For 8 crystals that contain lead, the density, minimum optical phonon frequency and maximum zone-centre phonon frequency without LO shift were calculated with PET-OMat-S, using UPET 0.3.1. The results are given in the following table.

```
crystal	structure	density (g/cm³)	min. optical phonon at Γ (cm⁻¹)	max. phonon at Γ, no LO shift (cm⁻¹)
Zn4PbS5	I4/mmm	5.454	-146.8	303
Ti2Pb3S7	I4/mmm	5.696	-147.1	324
HgPb3Se2S2	Cm	6.387	17.1	223
Hf2Pb3S7	I4/mmm	6.629	-104.5	375
Cd3PbTe2Se2	R3m	7.161	-37.5	131
TaFePb2O6	Fm-3m	9.797	-49.2	810
LaCoPb2	Cmcm	9.817	-34.8	222
IrRuGePb	P4mm	13.993	30.0	215
```

The highest minimum optical phonon frequency in the table is that of IrRuGePb, at 30.0 cm⁻¹, and the lowest is that of Ti2Pb3S7, at -147.1 cm⁻¹. In general, the density is higher where the minimum optical phonon frequency is higher. HgPb3Se2S2 and TaFePb2O6 do not follow the tendency. The minimum optical phonon frequency is 17.1 cm⁻¹ for HgPb3Se2S2 and -49.2 cm⁻¹ for TaFePb2O6, so higher for HgPb3Se2S2, while the density of HgPb3Se2S2 (6.387 g/cm³) is lower than that of TaFePb2O6 (9.797 g/cm³). Of the crystals listed, 4 contain sulfur. Their mean minimum optical phonon frequency is -95.3 cm⁻¹, while that of the others is -22.9 cm⁻¹.

In the phonon data tabulated below, imaginary frequencies appear with a negative sign. A structure with such a frequency is not stable in this form.